Electron affinity, ionisation energy and band gap of films with (110) faces

For 6 films with (110) faces, the electron affinity, ionisation energy and band gap were calculated with vdW-DF-C09 using SIESTA 5.4.2, and the results are given below.

| crystal | crystal structure | film | electron affinity (eV) | ionisation energy (eV) | band gap (eV) |
|---|---|---|---|---|---|
| GaAgSe2(110) | I-42d | 8.4 Å | 4.38 | 5.8 | 1.436 |
| CdTe(110) | zinc blende | 9.3 Å | 3.71 | 5.3 | 1.547 |
| GaAs(110) | zinc blende | 12.1 Å | 3.92 | 4.9 | 0.958 |
| MgZnO2(110) | P4/mmm | 6.4 Å | 3.18 | 4.6 | 1.372 |
| InSb(110) | zinc blende | 11.5 Å | 3.88 | 4.5 | 0.577 |
| KH(110) | rock salt | 7.9 Å | 0.35 | 3.1 | 2.755 |

The highest ionisation energy in the table is found for GaAgSe2(110) (5.8 eV), the lowest for KH(110) (3.1 eV). Crystals with a higher ionisation energy tend to have a larger electron affinity as well. An exception to this tendency is CdTe(110): its ionisation energy is higher than that of GaAs(110) (5.3 eV against 4.9 eV), yet its electron affinity is smaller (3.71 eV against 3.92 eV).